Here we collect 15 crystals of space group P-31m and their bulk modulus, density of states near the Fermi level and elastic constant C44. Every value was calculated with PBEsol, using the unnamed plane-wave code.

| crystal | bulk modulus (GPa) | DOS within 0.2 eV of the Fermi level (states/eV per atom) | C44 (GPa) |
|---|---|---|---|
| CaRh2O6 | 100.8 | 0.82 | 43.5 |
| W2N | 359.1 | 0.54 | 194.5 |
| Sc6O | 71.7 | 1.47 | 39.8 |
| Y6O | 53.8 | 1.40 | 29.8 |
| Nb6CN2 | 270.4 | 0.36 | 141.1 |
| Cr2N | 315.8 | 1.00 | 183.2 |
| Ti2N | 215.1 | 0.83 | 85.7 |
| Ta2C | 285.2 | 0.37 | 160.4 |
| Co7Ni2 | 241.2 | 1.02 | 103.7 |
| Ni2Cu7 | 183.5 | 0.53 | 58.5 |
| Ta6CN2 | 297.5 | 0.32 | 168.4 |
| Ni2Ir7 | 349.7 | 1.24 | 166.6 |
| CaIr2O6 | 103.2 | 0.74 | 41.8 |
| V6CN2 | 281.2 | 0.53 | 146.0 |
| Ni2Rh7 | 277.4 | 1.67 | 130.4 |

There is a rough trend that the elastic constant C44 is higher where the bulk modulus is higher. The trend breaks for Ni2Ir7 and Cr2N. Ni2Ir7 has a bulk modulus of 349.7 GPa and Cr2N one of 315.8 GPa, yet the elastic constant C44 is 166.6 GPa for Ni2Ir7 and 183.2 GPa for Cr2N, so lower for Ni2Ir7. Here is a series where one element moves down its group: V6CN2 281.2 GPa, Nb6CN2 270.4 GPa, Ta6CN2 297.5 GPa. The bulk modulus goes up at some steps and down at others. The bulk modulus ranges from 53.8 GPa for Y6O up to 359.1 GPa for W2N. Averaged over the 4 crystals that contain oxygen, the bulk modulus is 82.4 GPa. For the rest it is 279.6 GPa.